**Results for crystals of space group P6_3/mcm: density and elastic constant C13**

The table lists density and elastic constant C13 for 13 crystals of space group P6_3/mcm, calculated with MACE-MPA-0 in MACE 0.3.16.

| crystal | density (g/cm³) | C13 (GPa) |
|---|---|---|
| Nb5C6 | 6.68 | 185.60 |
| Nb5P6 | 6.00 | 84.64 |
| Ti3W2Si3 | 8.09 | 74.01 |
| Zr5Bi3As | 9.55 | 68.85 |
| Zr5Bi3P | 9.31 | 61.78 |
| Zr5Bi3Sb | 9.51 | 60.12 |
| Sc5PtSb3 | 6.66 | 41.04 |
| Sc5CoSb3 | 5.62 | 35.51 |
| Sc5NiSb3 | 5.63 | 33.81 |
| Ta3SnSe6 | 7.78 | 32.08 |
| Sc5FeSb3 | 5.55 | 29.84 |
| Ba6GaN5 | 5.24 | 22.54 |
| Ba3P | 3.29 | 2.38 |

The data show a tendency for a higher density to go with a higher elastic constant C13. Compare Zr5Bi3Sb (density 9.51 g/cm³, elastic constant C13 60.12 GPa) with Nb5C6 (density 6.68 g/cm³, elastic constant C13 185.60 GPa). Here the crystal with the higher density has the lower elastic constant C13.

Density ranges from 3.29 g/cm³ for Ba3P to 9.55 g/cm³ for Zr5Bi3As. The density is almost equal for Nb5C6 (6.68 g/cm³) and Sc5PtSb3 (6.66 g/cm³). The elastic constant C13, however, differs clearly: 185.60 GPa against 41.04 GPa. Splitting the table into the 3 crystals that contain zirconium and the remainder gives mean densities of 9.46 g/cm³ and 6.05 g/cm³, respectively.